Band gap, in-plane Young's modulus and mean nearest-neighbour distance of sheets that contain germanium

The table below lists the band gap, in-plane Young's modulus and mean nearest-neighbour distance of 6 sheets that contain germanium, all calculated with PBEsol in the unnamed plane-wave code.

| crystal | band gap (eV) | in-plane Young's modulus (N/m) | mean nearest-neighbour distance (Å) |
|---|---|---|---|
| Ge4Br4NCl | 2.0 | 9.31 | 2.253 |
| TiGeO3 | 1.8 | 116.36 | 1.916 |
| GeSe | 0.9 | 44.93 | 2.501 |
| Ge2BrN | 0.8 | 70.23 | 2.160 |
| GeTe | 0.6 | 49.48 | 2.697 |
| GeSb2Te4 | 0.3 | 86.83 | 2.947 |

The band gap ranges from 0.3 eV for GeSb2Te4 to 2.0 eV for Ge4Br4NCl. As a rule, though not always, a crystal with a larger band gap has a smaller mean nearest-neighbour distance. An exception is found in Ge4Br4NCl and TiGeO3, where the crystal with the larger band gap, Ge4Br4NCl (2.0 eV against 1.8 eV), has the larger mean nearest-neighbour distance, 2.253 Å against 1.916 Å.